**Calculated band gap, effective electron mass and effective hole mass across crystals of three elements**

Calculations with PBE in GPAW supply the band gap, effective electron mass and effective hole mass of the 13 crystals of three elements gathered in the following table. Before these calculations, the structures were relaxed with another method, LDA. As for the mean atomic mass, it follows from the formula and involves no calculation.

```
crystal            band gap (eV)  electron mass (mₑ)  hole mass (mₑ)  mean atomic mass (u)
GaAlSb2 (F-43m)            0.454               0.045            0.10                  85.1
GaAlSb2 (Cm)               0.421               0.093            0.14                  85.1
Ga4AsP3 (Amm2)             1.378               0.334            0.19                  55.8
InBN2 (P3m1)               0.873               0.188            0.40                  38.4
Mg3ZnSe4 (P3m1)            2.047               0.161            0.43                  56.8
Si5SnC6 (P3m1)             0.743               0.452            0.62                  27.6
RbLaO2 (R-3m)              3.367               0.670            1.16                  64.1
CsPb2Br5 (I4/mcm)          2.977               0.448            1.20                 118.4
KLaO2 (R-3m)               3.773               0.808            1.57                  52.5
Sr3P2O8 (R-3m)             6.014               0.461            1.94                  34.8
MgGeO3 (R-3)               4.296               0.353            2.03                  29.0
Si2CO6 (C2)                6.527               0.760            2.66                  18.2
Tl2TeCl6 (Fm-3m)           2.217               0.448            6.41                  83.2
```

Between GaAlSb2 (F-43m) and KLaO2 lies the full spread in effective electron mass, from 0.045 mₑ to 0.808 mₑ. Broadly, the band gap and the effective electron mass move in the same direction: the larger the one, the larger the other, with some exceptions. Against this tendency, Mg3ZnSe4 has a larger band gap than Si5SnC6 (2.047 eV against 0.743 eV) but a smaller effective electron mass (0.161 mₑ against 0.452 mₑ). For the 5 crystals that contain oxygen, the effective electron mass averages 0.610 mₑ, whereas the other crystals average 0.271 mₑ. Band gaps calculated with PBE are usually smaller than measured ones.